Using SIESTA with vdW-DF-cx, the densities of states near the Fermi level were calculated for 9 crystals that contain carbon. The table shows the results. The crystal structures were relaxed beforehand with r2SCAN, a different method from the one used for these values. Mean atomic masses come straight from the formula, not from the calculations.

| crystal | structure | mean atomic mass (u) | DOS within 0.2 eV of the Fermi level (states/eV per atom) |
|---|---|---|---|
| Si7C | C2/m | 26.1 | 0.388 |
| ZrSi3Ge2C2 | P3m1 | 43.1 | 0.293 |
| TiRuCN | P6_3mc | 43.7 | 0.439 |
| Si3Ge2PbC2 | P3m1 | 57.6 | 0.160 |
| Nb4CN2 | I4/mmm | 58.8 | 0.473 |
| HfTiC2 | R-3m | 62.6 | 0.148 |
| Mo2C | P-31m | 68.0 | 0.655 |
| Ta3NbC5 | Cm | 77.3 | 0.382 |
| ZrHf2C3 | I4/mmm | 80.7 | 0.141 |

- Looking at the density of states near the Fermi level column, the highest value belongs to Mo2C (0.655 states/eV per atom) and the lowest to ZrHf2C3 (0.141 states/eV per atom).
- The density of states near the Fermi level and the mean atomic mass show no clear relation in this table.
- Si7C and Ta3NbC5 have nearly the same density of states near the Fermi level (0.388 states/eV per atom and 0.382 states/eV per atom), but clearly different values of mean atomic mass: 26.1 u and 77.3 u.